## Computed mean nearest-neighbour distance and density of states near the Fermi level for films that contain tungsten

Here we look at 11 films that contain tungsten. For each one, PBEsol calculations in the unnamed code gave the mean nearest-neighbour distance and density of states near the Fermi level shown in the table.

```
crystal          crystal structure                    film  mean nearest-neighbour distance (Å)  DOS within 0.2 eV of the Fermi level (states/eV per atom)
RuWO4(010)                    Cmmm                  13.7 Å                               1.9442                                                       0.46
TaWN2(010)                      Cm                   7.6 Å                               1.9777                                                       0.36
CrW2MoN4(010)                   Cm                   7.1 Å                               2.0356                                                       0.57
TiTaWC3(11-20)                P3m1                   4.6 Å                               2.0928                                                       0.59
TaW2Si6(100)                  C2/m                  15.8 Å                               2.5783                                                       0.43
W6Mo(110)                     C2/m                   8.6 Å                               2.6122                                                       0.78
W2Mo(10-10)              CdI2 type                  15.4 Å                               2.6355                                                       0.59
WMo2(010)                     C2/m                   6.6 Å                               2.6519                                                       0.99
Ta10CoRuW8(110)                  –  9 Å, Co at the surface                               2.6699                                                       0.84
Ta8W(100)                   I4/mmm                   4.9 Å                               2.6972                                                       0.69
Nb2W(001)                   I4/mmm                  19.4 Å                               2.7491                                                       1.05
```

As a rule, the larger the mean nearest-neighbour distance, the higher the density of states near the Fermi level, though not without exceptions. CrW2MoN4(010) and TaW2Si6(100) break the rule: TaW2Si6(100) has a larger mean nearest-neighbour distance (2.5783 Å against 2.0356 Å) and still a lower density of states near the Fermi level (0.43 states/eV per atom against 0.57 states/eV per atom).

Start with the extremes: the density of states near the Fermi level is highest for Nb2W(001), at 1.05 states/eV per atom, and lowest for TaWN2(010), at 0.36 states/eV per atom. With 2.6355 Å and 2.6519 Å, W2Mo(10-10) and WMo2(010) are close in mean nearest-neighbour distance, yet their density of states near the Fermi level is quite different, 0.59 states/eV per atom and 0.99 states/eV per atom.